### Table of shear modulus and elastic constant C11 for elemental crystals

Listed below are 6 elemental crystals. For each, the shear modulus and elastic constant C11 were obtained by calculation with revTPSS in VASP.

| crystal | shear modulus (GPa) | C11 (GPa) |
|---|---|---|
| C (diamond) | 520.31 | 1051.8 |
| Ni (fcc) | 114.57 | 335.1 |
| Si (diamond) | 62.04 | 156.7 |
| Ti (fcc) | 42.69 | 146.0 |
| Y (fcc) | 24.46 | 59.4 |
| Sn (diamond) | 20.19 | 61.7 |

Of all crystals listed, C has the highest elastic constant C11 (1051.8 GPa) and Y the lowest (59.4 GPa). Crystals with a higher elastic constant C11 tend to have a higher shear modulus as well. An exception is Sn compared with Y. Although Sn has the higher elastic constant C11, 61.7 GPa against 59.4 GPa, its shear modulus of 20.19 GPa is lower than the 24.46 GPa of Y.